I've put the formation energy and mean nearest-neighbour distance of 10 crystals that contain silicon into the table below. The figures come from MACE-MPA-0 calculations run in MACE. Unlike the other values, the mean atomic mass does not depend on the calculations, only on the formula.

```
crystal      structure  mean atomic mass (u)  formation energy (eV/atom)  mean nearest-neighbour distance (Å)
BaHfSi3O9        P-6c2                 38.86                      -3.244                                1.752
TiSi3O8             C2                 21.68                      -3.006                                1.645
YSc2GaSiO8          Cm                 31.12                      -2.979                                1.939
Ti2Ni2SiGe      Pmn2_1                 52.31                      -0.764                                2.428
Ni2PtIrSi4          Pm                 77.13                      -0.603                                2.346
Ni2PtRuSi4          Pm                 65.73                      -0.574                                2.354
Pd3PtSi2Ge2         Pm                 89.47                      -0.522                                2.474
Ir4SiGe3            Cm                126.86                      -0.294                                2.479
SiGe              Pnma                 50.36                       0.006                                2.397
SiSn              C222                 73.40                       0.300                                2.689
```

SiSn has the largest mean nearest-neighbour distance in the table, at 2.689 Å, and TiSi3O8 the smallest, at 1.645 Å. If you compare two crystals, the one with the larger mean nearest-neighbour distance usually has the higher formation energy as well. Take Ti2Ni2SiGe and Ni2PtRuSi4, which do not fit: the mean nearest-neighbour distance of Ti2Ni2SiGe is larger (2.428 Å, against 2.354 Å for Ni2PtRuSi4), whilst its formation energy is lower (-0.764 eV/atom, against -0.574 eV/atom).